Calculated formation energy, density and mean nearest-neighbour distance across crystals that contain arsenic

Calculations with vdW-DF-cx in SIESTA supply the formation energy, density and mean nearest-neighbour distance of 10 crystals that contain arsenic, which the following table sets side by side. One column, the mean atomic mass, stands apart: the formula determines it, not the calculations.

```
crystal       structure  formation energy (eV/atom)  mean atomic mass (u)  density (g/cm³)  mean nearest-neighbour distance (Å)
Ga8Sb3As5            Cm                       -0.22                 81.10              5.2                                 2.52
GaAsP2Se6            R3                       -0.09                 68.04              4.5                                 2.38
Sc2AlAs3          P-6m2                       -0.93                 56.94              4.7                                 2.72
In8Sb3As5            Cm                       -0.12                103.65              5.5                                 2.69
MgBe2As2          P-3m1                       -0.33                 38.43              4.0                                 2.40
AlGa2InSb3As         Cm                       -0.15                 90.18              5.1                                 2.61
GaIn4Sb4As          R3m                       -0.09                109.10              5.5                                 2.74
Al8Sb3As5            Cm                       -0.34                 59.73              3.9                                 2.52
Al2Ga2Sb3As          Cm                       -0.20                 79.20              4.7                                 2.58
WMoAs2P2             Cm                       -0.26                 81.93              8.5                                 2.38
```

The series Al8Sb3As5 -0.34 eV/atom, Ga8Sb3As5 -0.22 eV/atom, In8Sb3As5 -0.12 eV/atom changes a single element down its group, and the formation energy increases throughout. Where the mean atomic mass is higher, the formation energy tends to be higher too. The trend does not hold for WMoAs2P2 and GaAsP2Se6. The mean atomic mass of WMoAs2P2 (81.93 u) exceeds that of GaAsP2Se6 (68.04 u), while the formation energy of WMoAs2P2 (-0.26 eV/atom) is lower than the -0.09 eV/atom of GaAsP2Se6. The mean formation energy reaches -0.15 eV/atom in the 5 crystals that contain gallium and -0.40 eV/atom in the remaining crystals.